### Worked example: density and effective hole mass of crystals that contain selenium

This exercise uses 13 crystals that contain selenium. Their density and effective hole mass come from calculations with r2SCAN in VASP 6.6.1.

```
crystal,density (g/cm³),hole mass (mₑ)
CdPbSeS (I-4m2),7.136,0.28
Zn5TeSe4 (I-4m2),5.367,0.30
ZnIn4CdSe8 (C2),5.298,0.34
Mg2HgPbSe4 (P3m1),5.346,0.35
Zn3CdSeS3 (Amm2),4.620,0.40
MgCd2Se3 (Cmc2_1),4.809,0.42
Mg5Hg3SeS7 (P3m1),4.382,0.46
Li2AlGaTe2Se2 (P1),4.111,0.47
MgCd5SeS5 (Cm),4.478,0.49
AlAgTeSe (I2_12_12_1),5.145,0.50
Ga4Te2Se3S (Cm),4.712,0.50
YVSe4 (I4_1/amd),4.538,0.91
Al2Se3 (R3),3.864,1.26
```

The effective hole mass ranges from 0.28 mₑ for CdPbSeS to 1.26 mₑ for Al2Se3. As a rule, the effective hole mass is smaller in the crystals whose density is higher. The rule is not strict. Not every pair follows the trend. Take AlAgTeSe and Mg5Hg3SeS7, with a density of 5.145 g/cm³ and 4.382 g/cm³. The effective hole mass values are 0.50 mₑ and 0.46 mₑ. So the effective hole mass of AlAgTeSe is larger, against the trend. Likewise, YVSe4 does not follow the trend when set beside Li2AlGaTe2Se2. It has a higher density (4.538 g/cm³ against 4.111 g/cm³). Yet its effective hole mass is larger (0.91 mₑ against 0.47 mₑ). The density of Zn3CdSeS3 is 4.620 g/cm³, close to the 4.538 g/cm³ of YVSe4. The effective hole mass, however, is 0.40 mₑ for Zn3CdSeS3 and 0.91 mₑ for YVSe4. The mean effective hole mass is 0.74 mₑ for the 3 crystals that contain aluminium. For the others it is 0.45 mₑ.